We consider here 11 crystals that contain bismuth, whose minimum direct gaps were computed with r2SCAN in the unnamed plane-wave code and are listed in the table that follows. All structures had been relaxed beforehand at the PBEsol level. Unlike the other columns, the mean atomic mass is fixed by the formula alone and was not calculated.

| crystal | minimum direct gap (eV) | mean atomic mass (u) |
|---|---|---|
| Bi4Te3Se3 (Pm) | 1.02 | 145.56 |
| Ge2Bi2Te5 (Cm) | 0.39 | 133.47 |
| K2BiSbTe4 (C2/m) | 1.64 | 114.92 |
| Ca4Bi2O (I4/mmm) | 1.44 | 84.90 |
| InBiS3 (R3c) | 1.73 | 84.00 |
| GaBiS3 (R3c) | 1.18 | 74.98 |
| In2Ag3BiO6 (C2/m) | 2.41 | 71.52 |
| AlBiS3 (R3c) | 2.16 | 66.43 |
| AlBiO3 (R3c) | 3.47 | 56.79 |
| BiVO4 (P4/nbm) | 1.61 | 53.99 |
| LaAl2BiO6 (P4/nbm) | 3.67 | 49.78 |

Taken as a whole, the table shows the minimum direct gap decreasing as the mean atomic mass increases, albeit not in every case. Compare K2BiSbTe4 with GaBiS3: the mean atomic mass is higher for K2BiSbTe4 (114.92 u, against 74.98 u), whereas the minimum direct gap is larger (1.64 eV, against 1.18 eV). The tendency is also broken by In2Ag3BiO6 and BiVO4. Of the two, In2Ag3BiO6 has the higher mean atomic mass, 71.52 u as against 53.99 u, while its minimum direct gap (2.41 eV) is nonetheless larger than that of BiVO4 (1.61 eV). A mean minimum direct gap of 3.10 eV is found for the 3 crystals that contain aluminium, and one of 1.43 eV for the remaining crystals. At 3.67 eV, the minimum direct gap of LaAl2BiO6 is the largest in the table, whereas that of Ge2Bi2Te5, at 0.39 eV, is the smallest.